## Table of point defects in crystals that contain magnesium with maximum gap near the Fermi level and maximum shift of a host atom

The table below lists the maximum gap near the Fermi level and maximum shift of a host atom of 12 point defects in crystals that contain magnesium, all calculated with PBEsol in VASP.

| crystal | crystal structure | defect | max. gap near the Fermi level (eV) | max. shift of a host atom (Å) |
|---|---|---|---|---|
| MgAl2O4 | Imma | Mg vacancy, cell of 27 atoms | 4.1 | 0.1 |
| Mg2ZnO3 | P-3m1 | Zn vacancy, cell of 23 atoms | 3.4 | 0.1 |
| Mg3B2O6 | Pnnm | H interstitial, cell of 45 atoms | 3.0 | 0.3 |
| MgGa2O4 | spinel | Mg vacancy, cell of 27 atoms | 2.8 | 0.1 |
| Mg2ZrO4 | Imma | O vacancy (next to 2 Mg and 2 Zr), cell of 27 atoms | 2.1 | 0.1 |
| Mg3ZnO4 | Pm-3m | O vacancy (next to 4 Mg and 2 Zn), cell of 31 atoms | 2.0 | 0.2 |
| MgZn3O4 | Pm | O interstitial, cell of 33 atoms | 1.4 | 0.8 |
| MgCr2O4 | I4_1/amd | Mg vacancy, cell of 27 atoms | 1.3 | 0.1 |
| Mg2Zn4Te3Se3 | P3m1 | Se vacancy (site 2 of 3), cell of 35 atoms | 1.0 | 0.9 |
| MgZnCd3Te5 | Cm | Te interstitial, cell of 31 atoms | 1.0 | 1.4 |
| MgSc2Se4 | spinel | Se interstitial, cell of 29 atoms | 0.8 | 1.3 |
| MgHg2Te3 | P3m1 | Te vacancy (next to 4 Hg), cell of 23 atoms | 0.4 | 3.7 |

On the whole, maximum gap near the Fermi level and maximum shift of a host atom move in opposite directions here. Where the maximum gap near the Fermi level is larger, the maximum shift of a host atom is usually smaller. The H interstitial in Mg3B2O6 and the Mg vacancy in MgCr2O4 go against the trend. The maximum gap near the Fermi level is larger for the H interstitial in Mg3B2O6 (3.0 eV versus 1.3 eV), but the maximum shift of a host atom of the H interstitial in Mg3B2O6 (0.3 Å) is larger than that of the Mg vacancy in MgCr2O4 (0.1 Å).